For 6 crystals that contain tellurium, the effective hole mass and effective electron mass were calculated with PBEsol+D3(BJ) using GPAW. The results are collected in the following table. All calculations were performed on structures that had been relaxed beforehand with PBE+D3(BJ). The column for mean atomic mass is computed from the formula of each crystal and is independent of the method used.

| crystal | hole mass (mₑ) | electron mass (mₑ) | mean atomic mass (u) |
|---|---|---|---|
| Bi2Sb2Te2Se3S (R3m) | 0.134 | 0.138 | 118.57 |
| Bi2Te2S (R3m) | 0.152 | 0.134 | 141.04 |
| Ga4TeSe2S (P3m1) | 0.269 | 0.110 | 74.56 |
| Al4TeSe2S (P3m1) | 0.305 | 0.442 | 53.19 |
| TeF4 (P2_12_12_1) | 0.690 | 1.159 | 40.72 |
| Hg3TeS2 (C2) | 0.824 | 0.480 | 132.25 |

There is a general tendency for the effective hole mass to be larger in crystals with a larger effective electron mass. One departure from the trend concerns Bi2Sb2Te2Se3S and Ga4TeSe2S. With an effective electron mass of 0.138 mₑ, Bi2Sb2Te2Se3S lies above Ga4TeSe2S at 0.110 mₑ, but its effective hole mass, 0.134 mₑ, is smaller than that of Ga4TeSe2S, 0.269 mₑ. The largest effective hole mass in the table belongs to Hg3TeS2 (0.824 mₑ), the smallest to Bi2Sb2Te2Se3S (0.134 mₑ).